The band gap, electron affinity and ionisation energy of 6 films that contain oxygen are listed in the table below. All values were calculated with HSEsol in VASP 6.6.1. The geometries used here had been obtained beforehand by relaxation with LDA.

| crystal | crystal structure | film | band gap (eV) | electron affinity (eV) | ionisation energy (eV) |
|---|---|---|---|---|---|
| Mg2CdO3(10-10) | P-3m1 | 10.6 Å | 0.449 | 3.766 | 4.22 |
| TaNO(001) | P2_1/c | 7.6 Å | 2.867 | 4.848 | 7.72 |
| ScAlCu2O4(11-20) | P-3m1 | 7.5 Å | 3.023 | 1.929 | 4.95 |
| Hf3TiO8(001) | Immm | 10.0 Å | 3.122 | 4.841 | 7.96 |
| HfTiO4(100) | I-4m2 | 7.7 Å | 4.696 | 3.242 | 7.94 |
| SiO2(001) | P4_12_12 | 8.6 Å | 5.491 | 3.692 | 9.18 |

A broad positive relation between band gap and ionisation energy is seen: the crystals with a larger band gap mostly show a higher ionisation energy. The tendency does not hold for ScAlCu2O4(11-20) and TaNO(001). With a band gap of 3.023 eV, ScAlCu2O4(11-20) exceeds TaNO(001) (2.867 eV), but its ionisation energy, 4.95 eV, is lower than that of TaNO(001), 7.72 eV. The highest ionisation energy in the table is found for SiO2(001) (9.18 eV), and the lowest ionisation energy for Mg2CdO3(10-10) (4.22 eV).